Below are entropy at 298 K, linear thermal expansion coefficient at 300 K and longitudinal speed of sound for 11 crystals of two elements. All values come from PBEsol calculations run in VASP.

```
crystal   structure  entropy at 298 K (J/(K·mol of atoms))  linear thermal expansion at 300 K (×10⁻⁶/K)  longitudinal speed of sound (km/s)
Ti2O3          R-3c                                     17                                          5.7                               8.678
TiSi           Pnma                                     20                                          7.7                               8.268
CrW       CsCl type                                     27                                          5.2                               5.787
NiSe2          Pa-3                                     34                                         12.2                               4.917
Pd3Sn    Cu3Au type                                     38                                         12.0                               4.827
Cu3Ir    Cu3Au type                                     33                                         10.5                               4.822
SiS2       P4_12_12                                     25                                         14.5                               4.778
MgSe            R3m                                     33                                          5.2                               4.545
SrCa3    Cu3Au type                                     45                                         20.7                               3.609
Au3Pd    Cu3Au type                                     43                                         12.7                               3.512
RbCl      CsCl type                                     47                                         50.4                               3.241
```

Ti2O3 and RbCl mark the two ends of the range in longitudinal speed of sound, with 8.678 km/s and 3.241 km/s. A higher longitudinal speed of sound tends to come with a lower entropy at 298 K.

Compare NiSe2 and SiS2. With 4.917 km/s, the longitudinal speed of sound of NiSe2 is higher than the 4.778 km/s of SiS2, yet its entropy at 298 K, 34 J/(K·mol of atoms), is higher than 25 J/(K·mol of atoms). Pd3Sn and SiS2 have nearly the same longitudinal speed of sound (4.827 km/s and 4.778 km/s) but clearly different entropies at 298 K (38 J/(K·mol of atoms) and 25 J/(K·mol of atoms)).